The table lists the maximum zone-centre phonon frequency without LO shift and minimum direct gap of 6 crystals that contain sulfur, all calculated with r2SCAN in VASP 6.6.1.

| crystal | structure | max. phonon at Γ, no LO shift (cm⁻¹) | minimum direct gap (eV) |
|---|---|---|---|
| BaS2 | Immm | 487.00 | 1.70 |
| Ga2Au2TeS3 | C2 | 343.81 | 1.20 |
| CuAgS | Cmcm | 304.20 | 0.46 |
| FeS2 | Pa-3 | 448.84 | 1.06 |
| BeHgS2 | R3m | 589.05 | 1.20 |
| Pb4Se3S | Pm-3m | 88.60 | 0.50 |

The maximum zone-centre phonon frequency without LO shift and the minimum direct gap largely go together: a higher maximum zone-centre phonon frequency without LO shift usually comes with a larger minimum direct gap. Not every pair fits, however. Compared with Pb4Se3S, CuAgS has the higher maximum zone-centre phonon frequency without LO shift, 304.20 cm⁻¹ against 88.60 cm⁻¹, and still its minimum direct gap of 0.46 eV is smaller than the 0.50 eV of Pb4Se3S. The maximum zone-centre phonon frequency without LO shift ranges from 88.60 cm⁻¹ for Pb4Se3S up to 589.05 cm⁻¹ for BeHgS2.